### Overview of electron affinity, minimum direct gap and ionisation energy in films with (010) faces

Here you will find 13 films with (010) faces together with their electron affinity, minimum direct gap and ionisation energy. Every value comes from an HSE06@PBE calculation run in GPAW 26.7.0. We started from structures that had been relaxed with PBEsol.

| crystal | crystal structure | film | electron affinity (eV) | minimum direct gap (eV) | ionisation energy (eV) |
|---|---|---|---|---|---|
| Ga2SiGeO7(010) | Cm | 12.4 Å | 4.4 | 4.7 | 8.972 |
| ZrO2(010) | Pca2_1 | 15.2 Å | 3.0 | 5.3 | 8.225 |
| CaPbF4(010) | P2_1/m | 3.8 Å | 1.6 | 6.5 | 8.078 |
| LiHC2O2(010) | P-1 | 14.1 Å | 2.8 | 4.5 | 7.299 |
| GaAlN2(010) | Cm | 7.9 Å | 3.1 | 3.5 | 6.623 |
| Cd2SeS(010) | Pmc2_1 | 21.9 Å | 4.5 | 1.8 | 6.255 |
| AlGa2N3(010) | Imm2 | 4.7 Å | 3.7 | 3.1 | 6.242 |
| GaInN2(010) | Cm | 8.4 Å | 4.5 | 1.7 | 6.200 |
| Al2Ga3AsP4(010) | Cm | 3.9 Å | 3.4 | 2.8 | 6.115 |
| Al2InAs2P(010) | Cm | 4.1 Å | 3.4 | 2.7 | 5.986 |
| HfO2(010) | P2_12_12 | 10.3 Å | 1.6 | 3.9 | 5.451 |
| AlGa2In3As3P3(010) | Cm | 12.2 Å | 3.8 | 1.8 | 5.377 |
| Ge5Te3S2(010) | Cm | 8.0 Å | 3.8 | 1.3 | 4.980 |

If you split the table, the 6 crystals that contain gallium come to a mean electron affinity of 3.8 eV, compared with 3.0 eV for the rest. On the whole, minimum direct gap and electron affinity move in opposite directions here: a larger minimum direct gap usually comes with a smaller electron affinity. The trend does not hold for Ga2SiGeO7(010) and Al2Ga3AsP4(010). Ga2SiGeO7(010) has a larger minimum direct gap than Al2Ga3AsP4(010) (4.7 eV and 2.8 eV). Its electron affinity of 4.4 eV is still larger than the 3.4 eV of Al2Ga3AsP4(010).